### Calculated Fermi velocity and degree of spin polarisation near the Fermi level of crystals that contain nickel

The table below lists the Fermi velocity and degree of spin polarisation near the Fermi level of 11 crystals that contain nickel, all calculated with LDA in Quantum ESPRESSO 7.5. The crystal structures used here had been relaxed beforehand with PBE.

| crystal | structure | mean Fermi velocity (×10⁵ m/s) | degree of spin polarisation (%) |
|---|---|---|---|
| MnZnNi2 | Pmmm | 4.189 | 3.7 |
| MnAl2Ni | P4/mmm | 4.029 | 25.5 |
| MnFeNi2 | P4/mmm | 3.077 | 31.8 |
| Ni3Pt | P2/m | 2.539 | 53.1 |
| ZnFeNi2 | Pmmm | 3.496 | 53.2 |
| Fe2CoNi | P4mm | 2.605 | 57.4 |
| CoNiCu2 | Pmm2 | 2.401 | 64.2 |
| Ni2Pt | I4/mmm | 2.704 | 69.0 |
| Ni2PdPt | P2/m | 2.484 | 70.7 |
| Ni3Pt | Pmmm | 2.185 | 72.1 |
| Ni3Pd | Pmmm | 2.088 | 80.8 |

Of all the crystals here, Ni3Pd has the highest degree of spin polarisation near the Fermi level (80.8 %), while MnZnNi2 has the lowest (3.7 %). As a rule, though not without exceptions, the crystals whose degree of spin polarisation near the Fermi level is higher are those whose Fermi velocity is lower. Contrary to this tendency, Ni2Pt has a higher degree of spin polarisation near the Fermi level than Ni3Pt (P2/m) (69.0 % against 53.1 %), while its Fermi velocity is higher (2.704 ×10⁵ m/s against 2.539 ×10⁵ m/s). In degree of spin polarisation near the Fermi level, Ni3Pt (P2/m) and ZnFeNi2 hardly differ (53.1 % against 53.2 %). In Fermi velocity, however, they do: 2.539 ×10⁵ m/s for Ni3Pt (P2/m), 3.496 ×10⁵ m/s for ZnFeNi2.